Films with (110) faces: surface energy, band gap, electron affinity and ionisation energy

The surface energy, band gap, electron affinity and ionisation energy of 12 films with (110) faces follow. They were calculated with the unnamed code, using r2SCAN+D3(BJ).

| crystal | crystal structure | film | surface energy (J/m²) | band gap (eV) | electron affinity (eV) | ionisation energy (eV) |
|---|---|---|---|---|---|---|
| LaSO(110) | Cmce | 8.0 Å | 1.158 | 2.30 | 1.6 | 3.9 |
| ZnCN2(110) | I-42d | 15.5 Å | 0.525 | 3.42 | 2.9 | 6.3 |
| SrCaSbI(110) | P4/mmm | 13.2 Å | 0.363 | 0.71 | 3.0 | 3.7 |
| ThGeO4(110) | I4_1/amd | 12.8 Å | 1.339 | 4.18 | 3.1 | 7.3 |
| LiZnP(110) | half-Heusler | 6.1 Å | 0.934 | 0.97 | 3.4 | 4.3 |
| SiO2(110) | rutile | 8.9 Å | 1.813 | 4.47 | 3.6 | 8.1 |
| MgHgTe2(110) | I-42d | 6.8 Å | 0.380 | 1.88 | 3.6 | 5.5 |
| GaAlP2(110) | I-42d | 3.9 Å | 0.907 | 2.37 | 3.7 | 6.1 |
| BeSnP2(110) | I-42d | 3.8 Å | 0.959 | 1.29 | 4.4 | 5.7 |
| Mg2V2O7(110) | C2/m | 10.1 Å | 0.815 | 3.25 | 4.6 | 7.9 |
| IrO2(110) | I4_1/amd | 5.5 Å | 1.895 | 0.33 | 5.5 | 5.8 |
| SnO2(110) | rutile | 10.2 Å | 1.581 | 1.34 | 6.2 | 7.6 |

The ionisation energy and the band gap tend to rise together. A higher ionisation energy usually comes with a larger band gap. An exception: IrO2(110) has a higher ionisation energy than LaSO(110) (5.8 eV against 3.9 eV). Its band gap is smaller all the same (0.33 eV against 2.30 eV). Of all entries, SiO2(110) has the largest band gap: 4.47 eV. At the other end is IrO2(110), with 0.33 eV.